# Calculated bulk modulus, Grüneisen parameter and linear thermal expansion coefficient at 300 K for crystals of two elements

I calculated the bulk modulus, Grüneisen parameter and linear thermal expansion coefficient at 300 K of 8 crystals of two elements with PBEsol. The program used was Quantum ESPRESSO. The results are collected in the table.

```
crystal   structure  bulk modulus (GPa)  Grüneisen parameter at 300 K  linear thermal expansion at 300 K (×10⁻⁶/K)
Si3C5         P-43m               250.7                          0.82                                         2.50
SiO2           Pa-3               331.4                          1.47                                         4.82
MgB2         P6/mmm               151.9                          1.27                                         8.21
VSe         WC type               152.6                          1.66                                         9.47
Hf3Ge         Pm-3n               123.7                          1.75                                        10.12
CaSi2      I4_1/amd                65.5                          1.30                                        12.94
Al3In    Cu3Au type                65.1                          2.45                                        26.94
Na3As      P6_3/mmc                23.5                          1.34                                        30.77
```

The linear thermal expansion coefficient at 300 K and the bulk modulus seem to move in opposite directions. There may be exceptions to this. Comparing SiO2 and Si3C5 shows an exception. The linear thermal expansion coefficient at 300 K is larger for SiO2 (4.82 ×10⁻⁶/K) than for Si3C5 (2.50 ×10⁻⁶/K). The bulk modulus, however, is higher for SiO2 (331.4 GPa) than for Si3C5 (250.7 GPa).